## Table of crystals of three elements with elastic constant C33, minimum optical phonon frequency, formation energy and elastic constant C12

Here we collect elastic constant C33, minimum optical phonon frequency, formation energy and elastic constant C12 of 14 crystals of three elements, each value calculated with MACE-MPA-0+D3(BJ) using MACE.

\begin{tabular}{lrrrrr}
\hline
crystal & structure & C33 (GPa) & min. optical phonon at Γ (cm⁻¹) & formation energy (eV/atom) & C12 (GPa) \\
\hline
HfGeO4 & P-42\_1m & 420 & 103 & -2.75 & 170 \\
ScAlO3 & R32 & 301 & 204 & -3.43 & 150 \\
ScAlO3 & P6\_3/mmc & 284 & 134 & -3.50 & 149 \\
LuYO3 & P3m1 & 197 & 116 & -3.81 & 154 \\
Li2MgO2 & P-3m1 & 194 & 289 & -2.39 & 74 \\
YInO3 & R32 & 180 & 127 & -2.75 & 133 \\
ScInN2 & P3m1 & 144 & 112 & -0.90 & 106 \\
Li8SnO6 & P6\_3cm & 133 & 95 & -2.03 & 62 \\
In5AsP4 & I-4m2 & 91 & 49 & -0.18 & 37 \\
In3AsP2 & I-4m2 & 90 & 58 & -0.18 & 37 \\
CuAgCl2 & P4/mmm & 68 & -42 & -0.39 & 47 \\
ZrSeS & P3m1 & 39 & 130 & -1.50 & 23 \\
SnSeS & P3m1 & 30 & 144 & -0.47 & 38 \\
Zn2PbI6 & R3m & 25 & 15 & -0.83 & 22 \\
\hline
\end{tabular}

For the elastic constant C33, HfGeO4 leads the table with 420 GPa, and Zn2PbI6 comes last with 25 GPa. The elastic constant C12 and the elastic constant C33 tend to rise together here: a higher elastic constant C12 usually comes with a higher elastic constant C33. CuAgCl2 and In5AsP4 do not fit the tendency. With the higher elastic constant C12 (47 GPa against 37 GPa), CuAgCl2 still has the lower elastic constant C33 (68 GPa against 91 GPa). Negative entries in the phonon table stand for imaginary frequencies. An imaginary frequency means that the structure is not stable in this form.